The table below lists minimum optical phonon frequency and volume per atom for 10 crystals that contain sulfur. All values were calculated with PBEsol in Quantum ESPRESSO.

| crystal | structure | min. optical phonon at Γ (cm⁻¹) | volume per atom (Å³) |
|---|---|---|---|
| Ca3SnS | Pm-3m | -26.4 | 28.7 |
| Hg3SeS2 | I-4m2 | 20.1 | 26.6 |
| CaCrS4 | I4_1/amd | -53.8 | 23.7 |
| Ge2TeS | Cm | 61.7 | 22.8 |
| Zn2SeS | R3m | 60.2 | 20.7 |
| BeHgS2 | P3m1 | 56.4 | 19.1 |
| MgSO4 | I-4 | 82.1 | 17.3 |
| ZrS | WC type | 318.9 | 17.3 |
| RbCu4S3 | P4/mmm | 67.1 | 17.1 |
| NaHS | P2_1/m | 74.8 | 16.6 |

- For minimum optical phonon frequency, ZrS is at the top with 318.9 cm⁻¹. CaCrS4 is at the bottom with -53.8 cm⁻¹.
- Volume per atom and minimum optical phonon frequency mostly move in opposite directions. Where the volume per atom is larger, the minimum optical phonon frequency is usually lower.
- Ge2TeS and BeHgS2 go against this. Ge2TeS has the larger volume per atom, 22.8 Å³ against 19.1 Å³. Yet its minimum optical phonon frequency is higher, 61.7 cm⁻¹ against 56.4 cm⁻¹.
- ZrS has a volume per atom of 17.3 Å³ and RbCu4S3 one of 17.1 Å³, nearly the same. The minimum optical phonon frequency is 318.9 cm⁻¹ for ZrS but 67.1 cm⁻¹ for RbCu4S3.

A phonon frequency below zero in the table is really an imaginary frequency. That means the structure would not stay in this form.